Calculations with TPSS in VASP gave the net spin moments per atom of the 6 crystals of two elements listed here. The crystal structures had been relaxed with r2SCAN+rVV10 before these calculations. Mean atomic masses were taken from the formulas and did not come from the calculations.

<table>
<tr><th>crystal</th><th>mean atomic mass (u)</th><th>net moment per atom (μB)</th></tr>
<tr><td>TiCl3 (R-3)</td><td>38.55</td><td>0.250</td></tr>
<tr><td>VTe2 (P6_3mc)</td><td>102.05</td><td>0.397</td></tr>
<tr><td>VCl3 (R-3)</td><td>39.32</td><td>0.500</td></tr>
<tr><td>CrCl3 (R-3)</td><td>39.59</td><td>0.750</td></tr>
<tr><td>MnCl3 (R-3)</td><td>40.32</td><td>1.000</td></tr>
<tr><td>MnTe2 (P6_3mc)</td><td>103.38</td><td>1.041</td></tr>
</table>

Crystals with a higher mean atomic mass mostly had a larger net spin moment per atom as well. VTe2 and CrCl3 did not follow this tendency. VTe2 had the higher mean atomic mass of the two (102.05 u against 39.59 u), but its net spin moment per atom of 0.397 μB was smaller than the 0.750 μB of CrCl3. The mean atomic mass of VTe2 (102.05 u) was close to that of MnTe2 (103.38 u). Their net spin moment per atom, however, was clearly different, at 0.397 μB and 1.041 μB. The largest net spin moment per atom was found for MnTe2, at 1.041 μB. The smallest net spin moment per atom belonged to TiCl3, at 0.250 μB.